# Results for crystals of space group F-43m, Fermi velocity and density of states near the Fermi level

Calculated Fermi velocity and density of states near the Fermi level are given for 19 crystals of space group F-43m. The calculations were done with r2SCAN in VASP. Relaxation of the structures was done beforehand, with PBEsol. Unlike the other columns, the mean atomic mass is taken from the formula. No calculation is needed for it.

| crystal | mean Fermi velocity (×10⁵ m/s) | mean atomic mass (u) | DOS within 0.2 eV of the Fermi level (states/eV per atom) |
|---|---|---|---|
| ZrHfAlNi | 2.10 | 88.8 | 1.626 |
| ZrHfAlPd | 2.35 | 100.8 | 1.517 |
| ZrHfAlPt | 2.47 | 122.9 | 1.491 |
| ErYInCd | 1.87 | 120.8 | 1.420 |
| ScZrGaAu | 2.08 | 100.7 | 1.293 |
| NiCuIrRu | 2.11 | 103.9 | 1.100 |
| FeCoNi2 | 2.85 | 58.0 | 0.957 |
| LuAlNiRe | 4.36 | 111.7 | 0.754 |
| AlCoNiRu | 2.50 | 61.4 | 0.701 |
| CaLiZn2 | 4.81 | 44.4 | 0.547 |
| CaLiIn2 | 6.22 | 69.2 | 0.507 |
| CaLiSn2 | 5.97 | 71.1 | 0.436 |
| CaLiPb2 | 6.58 | 115.4 | 0.404 |
| LiMgRhSn | 8.19 | 63.2 | 0.390 |
| NiCuAgSn | 9.05 | 87.2 | 0.366 |
| CuAgPdSn | 11.26 | 99.1 | 0.297 |
| LiMgPdSn | 10.28 | 64.1 | 0.254 |
| InCu2Ag | 13.50 | 87.4 | 0.253 |
| LiMgAgSn | 9.00 | 64.5 | 0.163 |

Of all entries, the Fermi velocity of InCu2Ag is highest (13.50 ×10⁵ m/s). That of ErYInCd is lowest (1.87 ×10⁵ m/s). When the crystals are compared, a higher Fermi velocity is usually matched by a lower density of states near the Fermi level.

One exception is ZrHfAlPd compared with ScZrGaAu: ZrHfAlPd has the higher Fermi velocity of the two (2.35 ×10⁵ m/s against 2.08 ×10⁵ m/s), yet its density of states near the Fermi level is higher (1.517 states/eV per atom against 1.293 states/eV per atom). CuAgPdSn and LiMgAgSn form a further exception. Fermi velocity: 11.26 ×10⁵ m/s for CuAgPdSn, 9.00 ×10⁵ m/s for LiMgAgSn. So the higher Fermi velocity belongs to CuAgPdSn. Density of states near the Fermi level: 0.297 states/eV per atom for CuAgPdSn, 0.163 states/eV per atom for LiMgAgSn. Against the tendency, the density of states near the Fermi level of CuAgPdSn is higher. For ZrHfAlPt, the Fermi velocity is 2.47 ×10⁵ m/s, and for AlCoNiRu, 2.50 ×10⁵ m/s. These are nearly the same. The density of states near the Fermi level values, 1.491 states/eV per atom and 0.701 states/eV per atom, are not. If only the 4 crystals that contain silver are taken, the mean Fermi velocity is 10.70 ×10⁵ m/s. For the others, the mean is 4.32 ×10⁵ m/s. Down one group, with all else kept, the Fermi velocity rises step by step: ZrHfAlNi 2.10 ×10⁵ m/s, ZrHfAlPd 2.35 ×10⁵ m/s, ZrHfAlPt 2.47 ×10⁵ m/s.